# Summary of calculated defect formation energy and maximum gap near the Fermi level in point defects in crystals that contain tungsten

Below are 6 point defects in crystals that contain tungsten with their defect formation energy and maximum gap near the Fermi level, each calculated with r2SCAN using the unnamed code.

| crystal | crystal structure | defect | defect formation energy (eV) | max. gap near the Fermi level (eV) |
|---|---|---|---|---|
| WMoO6 | Pc | W interstitial, cell of 33 atoms | −0.270 | 1.909 |
| WSeS | – | S-on-Se antisite, sheet, cell of 36 atoms | −0.548 | 1.776 |
| WO3 | P4/nmm | O vacancy (next to 2 W), cell of 31 atoms | 0.967 | 1.482 |
| W4SeS7 | – | S vacancy (site 2 of 3), sheet, cell of 35 atoms | 3.154 | 1.343 |
| W2MoS6 | – | S vacancy (next to 3 W), sheet, cell of 26 atoms | 3.080 | 1.289 |
| Li2CuWMoO8 | P1 | Cu-on-Li antisite (site 2 of 2), cell of 26 atoms | 3.254 | 0.920 |

Of all the crystals listed, the Cu-on-Li antisite in Li2CuWMoO8 has the highest defect formation energy (3.254 eV) and the S-on-Se antisite in WSeS the lowest (−0.548 eV). Crystals with a larger maximum gap near the Fermi level mostly have a lower defect formation energy, though the trend is not strict. The trend does not hold for the W interstitial in WMoO6 and the S-on-Se antisite in WSeS. With 1.909 eV against 1.776 eV, the W interstitial in WMoO6 has the larger maximum gap near the Fermi level, and still its defect formation energy, at −0.270 eV, is higher than that of the S-on-Se antisite in WSeS, at −0.548 eV. The defect energies are for neutral defects, with atoms exchanged with the pure elements.